### Effective electron mass, minimum direct gap, volume per atom and density of crystals that contain selenium

Table entries give the effective electron mass, minimum direct gap, volume per atom and density for 10 crystals that contain selenium. These values come from r2SCAN calculations carried out in GPAW.

| crystal | structure | electron mass (mₑ) | minimum direct gap (eV) | volume per atom (Å³) | density (g/cm³) |
|---|---|---|---|---|---|
| BeSe | zinc blende | 0.3 | 5.003 | 17.25 | 4.2 |
| Mg4Te2SeS | P3m1 | 0.2 | 2.344 | 28.87 | 3.3 |
| Mg2AlCuSe4 | I-42m | 0.2 | 1.931 | 23.96 | 3.9 |
| YTlSe2 | I4/mcm | 0.4 | 1.810 | 29.94 | 6.3 |
| Na2HgSe2 | I4/mmm | 0.3 | 1.788 | 29.59 | 4.5 |
| Mg2Cd2Te2SeS | Pmm2 | 0.2 | 1.636 | 29.74 | 4.5 |
| BePb2SeS2 | P3m1 | 0.6 | 1.497 | 27.16 | 5.8 |
| Al4Cu2AsPSe4 | C222 | 0.3 | 1.224 | 21.71 | 4.2 |
| WSe3 | P4/ncc | 0.7 | 0.703 | 30.02 | 5.8 |
| TiSn3Se4S4 | Cm | 0.5 | 0.463 | 24.67 | 4.8 |

A mean effective electron mass of 0.2 mₑ is found for the 3 crystals that contain magnesium. The rest of the table gives a mean of 0.4 mₑ. The table shows a tendency for the effective electron mass to grow as the density grows. The tendency does not hold for Mg2Cd2Te2SeS and BeSe. Of the two, Mg2Cd2Te2SeS has the higher density, at 4.5 g/cm³ compared with 4.2 g/cm³. Its effective electron mass, however, is smaller: 0.2 mₑ compared with 0.3 mₑ. Calculations of this kind do not show whether all of these crystals can be made. Some of them exist only on paper.